# Band gaps of crystals of space group P-3m1 that contain sulfur

The values of band gaps in this table are calculated, not measured. They come from WC runs in FLEUR MaX-R8.1 for 8 crystals of space group P-3m1 that contain sulfur. All calculations start from structures that had been relaxed with PBEsol. The mean atomic mass is given for reference. It follows from the formula alone.

| crystal | band gap (eV) | mean atomic mass (u) |
|---|---|---|
| NaLiS2 | 1.1 | 23.5 |
| CaMg2S3 | 2.7 | 30.8 |
| Ca6SeSO4 | 1.0 | 34.6 |
| Zn6SeSO4 | 0.0 | 47.3 |
| BaCa2S3 | 1.9 | 52.3 |
| Cd3SeS2 | 0.0 | 80.1 |
| PdPtS2 | 0.0 | 91.4 |
| Cd3Te2S | 0.0 | 104.1 |

Split the table into the 3 crystals that contain calcium and the rest. The mean band gap is 1.9 eV for the first group and 0.2 eV for the second. The mean atomic mass tends to fall as the band gap rises. Some crystals do not follow this. BaCa2S3 and Ca6SeSO4 do not fit the tendency. The band gap is 1.9 eV for BaCa2S3 and 1.0 eV for Ca6SeSO4. The mean atomic mass is 52.3 u for BaCa2S3 and 34.6 u for Ca6SeSO4, so the mean atomic mass of BaCa2S3 is higher.